**Results for crystals of space group P3m1 that contain sulfur: formation energy and density**

Calculated values of formation energy and density are given below for 10 crystals of space group P3m1 that contain sulfur. All calculations were performed with PET-OMat-S in UPET 0.3.1.

| crystal | formation energy (eV/atom) | density (g/cm³) |
|---|---|---|
| CoPd3Te2S2 | -0.19 | 7.9 |
| Mg2Hg4SeS5 | -0.53 | 5.7 |
| Cd5SnSe4S2 | -0.55 | 4.9 |
| MgCd5Se4S2 | -0.73 | 4.8 |
| CuSbS2 | -0.03 | 4.6 |
| Zn8Se3S5 | -0.77 | 4.5 |
| Be3Cd3TeS5 | -0.60 | 4.2 |
| BaZrS3 | -1.59 | 4.2 |
| Mg4Se3S | -1.29 | 2.9 |
| Mg5Zn3SeS7 | -1.16 | 2.9 |

Crystals with a higher density mostly have a higher formation energy as well. One exception is given by Mg2Hg4SeS5 and CuSbS2, with values of density of 5.7 g/cm³ and 4.6 g/cm³ and values of formation energy of -0.53 eV/atom and -0.03 eV/atom. Here the crystal with the higher density, Mg2Hg4SeS5, has the lower formation energy.